We calculated the electron affinity, band gap and ionisation energy of 11 films that contain aluminium with PBEsol, using GPAW 26.7.0, and collect the results here.

| crystal | crystal structure | film | electron affinity (eV) | band gap (eV) | ionisation energy (eV) |
|---|---|---|---|---|---|
| Al4AsP3(010) | Cm | 5.9 Å | 5.240 | 0.3 | 5.53 |
| Al2SbAs(11-20) | R3m | 10.5 Å | 4.580 | 0.4 | 5.01 |
| GaAlSb2(11-20) | R3m | 10.9 Å | 4.248 | 0.5 | 4.70 |
| AlInAsP(010) | Pm | 18.4 Å | 4.315 | 0.9 | 5.22 |
| InAlN2(010) | Pmc2_1 | 11.5 Å | 4.234 | 1.0 | 5.25 |
| AlGa2As3(010) | Cmc2_1 | 10.4 Å | 3.924 | 1.1 | 5.07 |
| AlGaInAs3(11-20) | P3m1 | 4.1 Å | 3.714 | 1.7 | 5.37 |
| AlInP2(010) | Cm | 4.0 Å | 3.754 | 2.1 | 5.81 |
| ScAl2InO6(10-10) | P-3m1 | 5.6 Å | 4.019 | 2.4 | 6.42 |
| Al2S3(10-11) | R-3c | 7.5 Å | 4.243 | 2.6 | 6.87 |
| Al2O3(10-11) | R-3c | 5.9 Å | 3.230 | 5.0 | 8.22 |

- The ionisation energy is highest for Al2O3(10-11), with 8.22 eV, and lowest for GaAlSb2(11-20), with 4.70 eV.
- There is a tendency for the ionisation energy and the band gap to rise together, so a higher ionisation energy usually comes with a larger band gap.
- One exception is Al4AsP3(010), with an ionisation energy of 5.53 eV and a band gap of 0.3 eV, compared with AlGa2As3(010), with an ionisation energy of 5.07 eV and a band gap of 1.1 eV. Its ionisation energy is higher, but its band gap is smaller.
- Taking only the 3 crystals that contain gallium, the mean ionisation energy is 5.05 eV. The remaining crystals average 6.04 eV.